### Computed values of density, minimum optical phonon frequency and maximum zone-centre phonon frequency without LO shift for crystals of space group I4_1/amd

The table below lists the density, minimum optical phonon frequency and maximum zone-centre phonon frequency without LO shift of 7 crystals of space group I4_1/amd, all calculated with SevenNet-0 in SevenNet 0.13.0.

| crystal | density (g/cm³) | min. optical phonon at Γ (cm⁻¹) | max. phonon at Γ, no LO shift (cm⁻¹) |
|---|---|---|---|
| ZnHgF4 | 7.47 | -174.0 | 398 |
| MgZnF4 | 4.33 | -158.2 | 439 |
| ZnSnO2 | 6.60 | -274.8 | 400 |
| CaZnO2 | 4.70 | -117.4 | 475 |
| ZrSiO4 | 4.48 | 142.5 | 957 |
| SiO2 | 3.80 | 301.5 | 882 |
| ZnCdF4 | 5.75 | -171.1 | 405 |

The density is highest for ZnHgF4 (7.47 g/cm³) and lowest for SiO2 (3.80 g/cm³). As a rule, though not without exceptions, the crystals whose density is higher have a lower minimum optical phonon frequency. Look at ZnHgF4 and ZnSnO2 to see that the rule is not strict: ZnHgF4 has a higher density (7.47 g/cm³ against 6.60 g/cm³), but a higher minimum optical phonon frequency (-174.0 cm⁻¹ against -274.8 cm⁻¹). When reading the phonon table, keep in mind that negative frequencies are really imaginary ones, listed with a minus sign. Their presence tells us that the structure, as given here, is not stable.